### Crystals that contain carbon: volume per atom and density of states near the Fermi level

For 13 crystals that contain carbon, the volume per atom and density of states near the Fermi level were calculated with PBEsol, using VASP 6.6.1. The results are gathered in the table below.

```
crystal            volume per atom (Å³)  DOS within 0.2 eV of the Fermi level (states/eV per atom)
TaV2CrC4 (C2/m)                   9.309                                                       0.50
VMnC (I-4m2)                      9.902                                                       0.83
Si3Sn2C3 (Cm)                    15.155                                                       0.18
Ge2Sn3C (Imm2)                   23.570                                                       0.11
Zr2Hf2CN3 (P-3m1)                11.805                                                       0.27
V2C (P-3m1)                      10.588                                                       0.54
Zr2Ti2CN3 (R-3m)                 10.745                                                       0.33
MoC (zinc blende)                12.544                                                       0.60
GeSnPb3C3 (Pm)                   20.841                                                       0.19
ZrNbWC3 (P3m1)                   11.218                                                       0.36
Zr2SeC (P6_3/mmc)                16.014                                                       0.19
TiSiC2 (Pmm2)                    11.082                                                       0.39
ZrNb4C2N3 (P-6m2)                11.200                                                       0.54
```

If we compare the volume per atom with the density of states near the Fermi level, we see a general tendency for a larger volume per atom to come with a lower density of states near the Fermi level. We should not read too much into this tendency. For MoC the volume per atom is 12.544 Å³ and for Zr2Ti2CN3 it is 10.745 Å³, so MoC has the larger volume per atom. Its density of states near the Fermi level, however, is higher, at 0.60 states/eV per atom against 0.33 states/eV per atom. Among the crystals, 3 contain tin. Their mean volume per atom is 19.855 Å³, against 11.441 Å³ for the other crystals. The volume per atom of Ge2Sn3C, 23.570 Å³, is the largest in the table, while that of TaV2CrC4, 9.309 Å³, is the smallest.

Whether all of these crystals can be made is a question that calculations of this kind leave open, and some of them exist only on paper.